Calculated band gaps of crystals that contain potassium

Calculations with PBEsol in FLEUR gave the band gaps of 11 crystals that contain potassium, which are collected in the table below. Unlike the other columns, the mean atomic mass was taken from the formula rather than calculated.

```
crystal          structure  mean atomic mass (u)  band gap (eV)
KO                P6_3/mmc                  27.5           2.23
KLaSn2S6            P4/mmm                  60.8           0.00
K2AuAs                Cmcm                  87.5           0.91
KMgSb               P4/nmm                  61.7           1.31
KCu4S3              P4/mmm                  48.7           0.00
KH               rock salt                  20.1           3.25
K3Bi2                 C2/c                 107.1           0.00
KBi2           cubic Laves                 152.4           0.00
K2S           antifluorite                  36.8           2.37
KZnBi               P4/nmm                 104.5           0.00
KSrH3     cubic perovskite                  25.9           1.63
```

A smaller band gap was usually found in the crystals whose mean atomic mass was higher. One exception was K2AuAs, whose mean atomic mass of 87.5 u was higher than the 48.7 u of KCu4S3, while its band gap, 0.91 eV, was larger than that of KCu4S3, 0.00 eV. A mean band gap of 0.00 eV was found for the 3 crystals that contain bismuth, against 1.46 eV for the rest. Although their mean atomic mass was almost identical, 60.8 u for KLaSn2S6 and 61.7 u for KMgSb, the two differed clearly in band gap, with 0.00 eV against 1.31 eV.